This table covers 8 crystals of space group Cmmm. The band gap, density and volume per atom shown for each were computed with r2SCAN, and the runs were done in the unnamed plane-wave code.

```
crystal  band gap (eV)  density (g/cm³)  volume per atom (Å³)
MgW               0.00            10.21                 16.93
AlNi              0.00             6.06                 11.74
SnSiO4            3.02             5.92                  9.85
TiSi              0.00             4.38                 14.38
Ca3CdF8           6.02             4.00                 13.32
TiAl2             0.00             3.59                 15.70
C                 3.70             3.46                  5.76
Ca3MgF8           7.47             3.27                 12.54
```

Of all the crystals listed, MgW has the highest density (10.21 g/cm³) and Ca3MgF8 the lowest (3.27 g/cm³). The density and the band gap tend to move in opposite directions, so a higher density usually comes with a smaller band gap. Compare SnSiO4 and TiAl2. The density is higher for SnSiO4 (5.92 g/cm³ against 3.59 g/cm³), but the band gap of SnSiO4 is larger (3.02 eV against 0.00 eV), contrary to the trend.